Crystals of three elements: formation energy and density of states near the Fermi level

We calculated the formation energy and density of states near the Fermi level of 7 crystals of three elements with mBEEF, using VASP. The values are collected below. The column for mean atomic mass is taken from the formula of each crystal rather than calculated.

| crystal | structure | mean atomic mass (u) | formation energy (eV/atom) | DOS within 0.2 eV of the Fermi level (states/eV per atom) |
|---|---|---|---|---|
| La3InO | Pm-3m | 110 | −1.579 | 0.65 |
| La3ScO | Pm-3m | 96 | −1.241 | 0.93 |
| In2Au2Pd | P-3m1 | 146 | −0.328 | 0.35 |
| Mg2Sc6C | Fm-3m | 37 | −0.228 | 0.99 |
| Al2TeC | P-4m2 | 48 | −0.162 | 0.16 |
| Al2W5Mo | P-4m2 | 134 | −0.125 | 0.41 |
| TiTaW2 | Heusler | 149 | −0.019 | 1.10 |

Knowing the formation energy of a crystal in this table says little about its density of states near the Fermi level. Across the table the density of states near the Fermi level ranges from 0.16 states/eV per atom for Al2TeC to 1.10 states/eV per atom for TiTaW2.